Results on band gaps for crystals of space group Cmmm

Calculations with LDA in GPAW 26.7.0 have now been completed for 6 crystals of space group Cmmm, and the table presents the resulting band gaps. The geometries were not relaxed in the present calculations. They had been relaxed earlier with PBEsol. Unlike the other columns, the mean atomic mass was not calculated but derived from the formula. With LDA, calculated band gaps usually fall below the measured values.

| crystal | band gap (eV) | mean atomic mass (u) |
|---|---|---|
| TiWO4 | 0.00 | 49 |
| MnPt5 | 0.00 | 172 |
| GeTeO4 | 0.47 | 44 |
| InTl2I3 | 0.82 | 151 |
| InTl2Br3 | 1.05 | 127 |
| InTl2Cl3 | 1.26 | 105 |

The values of band gap and mean atomic mass do not appear to be related in any systematic way here.